Below are the band gap and maximum atomic spin moment of 9 crystals that contain oxygen, obtained from LDA+U calculations in SIESTA. All structures were first relaxed with PBE and then used for these calculations.

| crystal | structure | band gap (eV) | max. spin moment of an atom (μB) |
|---|---|---|---|
| VAsO4 | Cmcm | 1.0 | 1.88 |
| Ni3SO6 | R3 | 1.5 | 1.70 |
| CrAgO2 | C2/m | 1.6 | 2.86 |
| CuCrO2 | C2/m | 1.9 | 2.87 |
| NaCrO2 | C2/m | 2.4 | 2.88 |
| LiCrO2 | C2/m | 2.5 | 2.83 |
| KCrO2 | C2/m | 2.5 | 2.91 |
| TiNiO3 | R-3 | 2.6 | 1.71 |
| HfTiNi2O6 | R3 | 2.8 | 1.72 |

KCrO2 has the largest maximum atomic spin moment in the table, at 2.91 μB, and Ni3SO6 the smallest, at 1.70 μB. Across the table, the band gap varies without evident dependence on the maximum atomic spin moment. Moving down the group gives a steady rise in maximum atomic spin moment: LiCrO2 2.83 μB, NaCrO2 2.88 μB, KCrO2 2.91 μB.